Calculated with PBE in the unnamed code, the density of states near the Fermi level, defect formation energy and outward shift of the neighbours of 10 point defects in crystals that contain aluminium are collected in the table below.

```
crystal	crystal structure	defect	DOS within 0.4 eV of the Fermi level (states/eV per atom)	defect formation energy (eV)	mean outward shift of neighbours (Å)
Al2Ir	P4/mmm	Ir-on-Al antisite, cell of 24 atoms	0.333	-0.073	-0.046
Al3In	R-3m	In-on-Al antisite, −1.5% biaxial strain in the (111) plane, cell of 36 atoms	0.442	0.528	0.093
Al2Fe3Mo3C2	P-4m2	Mo-on-Fe antisite (10-fold site), cell of 30 atoms	0.799	0.534	0.097
Al8CoCuRu2	P4/mmm	Cu-on-Al antisite, cell of 24 atoms	0.388	0.567	-0.048
AlCu	C2/m	Cu-on-Al antisite (next to 5 Al and 6 Cu), cell of 30 atoms	0.221	0.839	-0.029
AlNi	R-3m	Ni-on-Al antisite, +1.6% biaxial strain in the (0001) plane, cell of 32 atoms	0.566	1.332	-0.043
Al6CoIr5	Cmmm	Ir vacancy (site 2 of 3), cell of 35 atoms	0.286	1.531	-0.131
AlCu3	Fm-3m	Al vacancy, cell of 31 atoms	0.281	1.794	-0.124
Y2AlSi2	Immm	Al-on-Y antisite, cell of 35 atoms	0.433	2.821	-0.009
Al3AsN2	Imm2	As-on-N antisite, cell of 30 atoms	0.132	3.012	0.381
```

Outward shift of the neighbours ranges from -0.131 Å for the Ir vacancy in Al6CoIr5 to 0.381 Å for the As-on-N antisite in Al3AsN2. Across the table, knowing the outward shift of the neighbours of a crystal says little about its density of states near the Fermi level.

All defects are taken as neutral, with energies referred to atoms exchanged with the pure elements.